### Band gaps of crystals of three elements

Using CP2K with optB88-vdW, the band gaps were calculated for 8 crystals of three elements. The table below shows what came out. These calculations did not relax the structures themselves. The structures had already been relaxed with PBE+D3(BJ). The mean atomic mass in the table comes from the formula of each crystal, not from the calculations.

| crystal | band gap (eV) | mean atomic mass (u) |
|---|---|---|
| NbTeS (P-6m2) | 0.00 | 84 |
| Mo2SeS3 (Pmn2_1) | 0.77 | 61 |
| Mo2SeS3 (R3m) | 0.69 | 61 |
| WSeS (Pm) | 0.79 | 98 |
| ReSeS (P-6m2) | 0.00 | 99 |
| Re2TeS3 (Imm2) | 0.00 | 99 |
| Ge3SeS5 (P3m1) | 0.00 | 51 |
| W2MoS6 (Cm) | 0.85 | 73 |

In this table, the band gap and the mean atomic mass do not seem to be related in any clear way. On average, the band gap is 0.77 eV for the 3 crystals that contain molybdenum and 0.16 eV for all the others.